The following table holds mean nearest-neighbour distance and static permittivity of 10 crystals of space group I-42d, as computed with PBEsol in the unnamed plane-wave code.

| crystal | mean nearest-neighbour distance (Å) | static relative permittivity |
|---|---|---|
| Mg2SeS | 2.4818 | 7.0 |
| LiInS2 | 2.4291 | 8.1 |
| LiInSe2 | 2.5437 | 9.0 |
| GeS2 | 2.2317 | 9.2 |
| AgBS2 | 2.0806 | 10.0 |
| SnS2 | 2.4121 | 10.1 |
| Ge2SiN4 | 1.7733 | 11.1 |
| Ga2SiS | 2.3878 | 15.7 |
| Zr2HfN4 | 2.0467 | 17.2 |
| Hf2GeN4 | 1.9203 | 30.7 |

Hf2GeN4 has the highest static permittivity in the table, at 30.7, and Mg2SeS the lowest, at 7.0. The table shows the mean nearest-neighbour distance mostly running against the static permittivity: higher static permittivity, smaller mean nearest-neighbour distance. SnS2 and GeS2 do not fit the tendency. With the higher static permittivity (10.1 against 9.2), SnS2 still has the larger mean nearest-neighbour distance (2.4121 Å against 2.2317 Å). The comparison of Ga2SiS with AgBS2 yields a further exception. Here Ga2SiS shows the higher static permittivity, 15.7 against 10.0 for AgBS2, and still its mean nearest-neighbour distance is larger, namely 2.3878 Å rather than 2.0806 Å. The 3 crystals that contain nitrogen have a mean static permittivity of 19.7. The others average 9.9.